## Table of mean nearest-neighbour distance and density for a set of crystals of space group P-6m2 that contain ruthenium

For 6 crystals of space group P-6m2 that contain ruthenium, the mean nearest-neighbour distance and density have been calculated with r2SCAN+rVV10, using VASP 6.6.1. The results are collected in the table below.

```
crystal,mean nearest-neighbour distance (Å),density (g/cm³)
Al2Ru3,2.409,7.74
Ru3Si2,2.416,8.21
Ru3Ge2,2.454,9.68
NiPtRu2,2.566,14.24
NiIrRu2,2.574,14.41
IrRu,2.653,17.59
```

The mean nearest-neighbour distance ranges from 2.409 Å for Al2Ru3 to 2.653 Å for IrRu. The ranking by mean nearest-neighbour distance coincides completely with the ranking by density.